### Crystals that contain bismuth: effective hole mass and formation energy

This table brings together 10 crystals that contain bismuth and their effective hole mass and formation energy. The numbers come from r2SCAN+rVV10 calculations run in the unnamed plane-wave code.

```
crystal,structure,hole mass (mₑ),formation energy (eV/atom)
SrBiSbO6,P312,3.83,-1.84
NbPb2BiO6,Amm2,0.63,-1.82
LaBiTe2O,P4/nmm,0.69,-1.74
LiBiBr2Cl2,Cmmm,0.73,-1.40
Y2Bi2Te3S3,Pm,0.53,-1.15
LiBiTeO6,Imma,3.04,-1.13
InGeBi3Se7,P3m1,0.48,-0.44
Bi3SbTe5Se,Cm,0.14,-0.25
Bi4Sb2Te8S,C2/m,0.16,-0.24
SnBiSbTe4,R3m,0.13,-0.22
```

No crystal here goes above the effective hole mass of SrBiSbO6, which is 3.83 mₑ, or below that of SnBiSbTe4, which is 0.13 mₑ. A higher formation energy mostly goes with a smaller effective hole mass in this table, although the trend is not strict. Not every crystal fits, though. LiBiTeO6 has a higher formation energy than NbPb2BiO6 (-1.13 eV/atom against -1.82 eV/atom), yet a larger effective hole mass (3.04 mₑ against 0.63 mₑ). The formation energy of Y2Bi2Te3S3, -1.15 eV/atom, is very close to that of LiBiTeO6, -1.13 eV/atom. Their effective hole mass is not: 0.53 mₑ for Y2Bi2Te3S3 and 3.04 mₑ for LiBiTeO6. If we split the table, the 4 crystals that contain oxygen come to a mean effective hole mass of 2.05 mₑ, against 0.36 mₑ for all others.